## Table of mean nearest-neighbour distance, minimum direct gap and density for crystals of space group R3m

The 10 crystals of space group R3m in the table below were calculated with PBE in VASP 6.6.1, and for each we give the mean nearest-neighbour distance, minimum direct gap and density.

| crystal | mean nearest-neighbour distance (Å) | minimum direct gap (eV) | density (g/cm³) |
|---|---|---|---|
| Sc4InN5 | 2.1180 | 1.8 | 4.056 |
| RbBrO3 | 1.9685 | 4.0 | 3.571 |
| Al2BiSb | 2.7244 | 0.2 | 5.019 |
| Sc2Al2BN5 | 1.8442 | 2.2 | 3.293 |
| Mg5Te4S | 2.7034 | 1.8 | 3.448 |
| Cd6HgTe7 | 2.8672 | 0.2 | 5.772 |
| Al5As4P | 2.4498 | 1.9 | 3.364 |
| SnPbAs2 | 2.6903 | 0.3 | 5.500 |
| CoAgSO | 2.2080 | 0.2 | 6.728 |
| Zn5Sn2SeS6 | 2.4285 | 0.7 | 4.168 |

- Cd6HgTe7 has the largest mean nearest-neighbour distance in the table, at 2.8672 Å, and Sc2Al2BN5 has the smallest mean nearest-neighbour distance, at 1.8442 Å.
- Crystals with a larger mean nearest-neighbour distance tend to have a smaller minimum direct gap, though not necessarily without exceptions.
- One departure concerns Mg5Te4S and CoAgSO. With 2.7034 Å, Mg5Te4S has a larger mean nearest-neighbour distance than CoAgSO with 2.2080 Å, but its minimum direct gap is larger: 1.8 eV compared with 0.2 eV.
- With a nearly equal mean nearest-neighbour distance (2.7244 Å versus 2.7034 Å), Al2BiSb and Mg5Te4S still have a markedly different minimum direct gap, 0.2 eV versus 1.8 eV.